The table lists the calculated magnetocrystalline anisotropy energy and lattice parameter a of 8 crystals of space group P6_3/mmc. All values were obtained with PBEsol in the unnamed code.

\begin{tabular}{lrr}
\hline
crystal & magnetic anisotropy, positive for an easy axis (meV/atom) & a (Å) \\
\hline
Mn3Ge & -0.1535 & 5.0850 \\
Mn3Si & -0.1338 & 4.9966 \\
Mn3Sn & -0.0812 & 5.3660 \\
MnRuGe & -0.0367 & 4.2334 \\
MnGaNi & -0.0188 & 4.0646 \\
MnNiSi & 0.0033 & 3.9049 \\
MnNiGe & 0.0226 & 4.0079 \\
MnNiSn & 0.0467 & 4.3104 \\
\hline
\end{tabular}

As a tendency, the crystals with the higher magnetocrystalline anisotropy energies have the smaller lattice parameters a. The tendency does not hold for MnNiSn compared with MnGaNi. Although the magnetocrystalline anisotropy energy of MnNiSn is higher, at 0.0467 meV/atom against −0.0188 meV/atom, its lattice parameter a of 4.3104 Å is larger than the 4.0646 Å of MnGaNi. Along Mn3Si −0.1338 meV/atom, Mn3Ge −0.1535 meV/atom, Mn3Sn −0.0812 meV/atom, where only one element changes down its group, the magnetocrystalline anisotropy energy shows no steady trend.